# Outward shift of the neighbours and maximum gap near the Fermi level of point defects in crystals that contain titanium

Calculated values, r2SCAN in the unnamed code: outward shift of the neighbours and maximum gap near the Fermi level for 7 point defects in crystals that contain titanium, one row per crystal.

```
crystal	crystal structure	defect	mean outward shift of neighbours (Å)	max. gap near the Fermi level (eV)
Ti2AlNi2P	R3m	Ti vacancy (10-fold site), cell of 23 atoms	-0.030	0.37
Ba2TiPbO6	P4mm	Ba vacancy, cell of 29 atoms	0.110	1.06
ZrHfTi2O8	Cm	O vacancy (site 2 of 8), cell of 35 atoms	0.007	2.71
ThTi2O6	C2/c	Th-on-Ti antisite, cell of 36 atoms	0.208	3.33
Sr2HfTiO6	I4/m	Hf-on-Ti antisite, cell of 40 atoms	0.077	3.33
ZrHfTiGeO8	I-4	Zr-on-Ge antisite, cell of 60 atoms	0.200	3.67
ZrHf2TiO8	I-4	Hf-on-Ti antisite, cell of 48 atoms	0.135	3.86
```

I see a tendency for the outward shift of the neighbours to be larger where the maximum gap near the Fermi level is larger. One exception is the Hf-on-Ti antisite in ZrHf2TiO8: its maximum gap near the Fermi level is larger than that of the Th-on-Ti antisite in ThTi2O6 (3.86 eV against 3.33 eV), yet its outward shift of the neighbours is smaller (0.135 Å against 0.208 Å).